### Computed gap between filled and empty levels, change in volume per atom and distance to the site's neighbours of selected point defects in crystals that contain oxygen

Calculated values of gap between filled and empty levels, change in volume per atom and distance to the site's neighbours are given below for 11 point defects in crystals that contain oxygen. All were obtained with r2SCAN in the unnamed code.

```
crystal  crystal structure                      defect  gap between filled and empty levels (eV)  change in volume (%)  mean distance to neighbours (Å)
CaSb2O6              P-31m  As-doped, cell of 72 atoms                                      3.65                 −0.87                           1.8577
CaSc2O4               Cmcm  Cd-doped, cell of 42 atoms                                      3.40                 −0.14                           2.3949
HfO2              P4_2/nmc                     12.5% W                                      1.74                 −1.49                           2.0060
Ti3SnO8               Immm                     3.12% N                                      1.56                  0.72                           2.0521
MgO              rock salt                    6.25% Au                                      0.93                  3.74                           2.2665
SnO2                rutile                     6.25% P                                      0.71                  6.13                           2.3759
Al2O3                 Pbcn  Pb-doped, cell of 40 atoms                                      0.28                  4.87                           2.2416
ZrO2                Pca2_1   Y-doped, cell of 24 atoms                                      0.21                  2.58                           2.3070
Mg3ZnO4              Pm-3m                    16.7% Bi                                      0.00                 14.86                           2.3521
SiO2              P4_2/mnm  Zn-doped, cell of 24 atoms                                      0.00                  3.91                           1.9369
Zr3GeO8               Cmmm  Cl-doped, cell of 24 atoms                                      0.00                  4.99                           2.4911
```

The gap between filled and empty levels and the change in volume per atom tend to move in opposite directions, a larger gap between filled and empty levels usually being accompanied by a smaller change in volume per atom. One departure from this is found for SnO2 with 6.25% P compared with Zn-doped SiO2. The gap between filled and empty levels is larger for SnO2 with 6.25% P (0.71 eV against 0.00 eV), but the change in volume per atom is larger (6.13 % against 3.91 %). The largest change in volume per atom in the table is found for Mg3ZnO4 with 16.7% Bi (14.86 %), the smallest for HfO2 with 12.5% W (−1.49 %).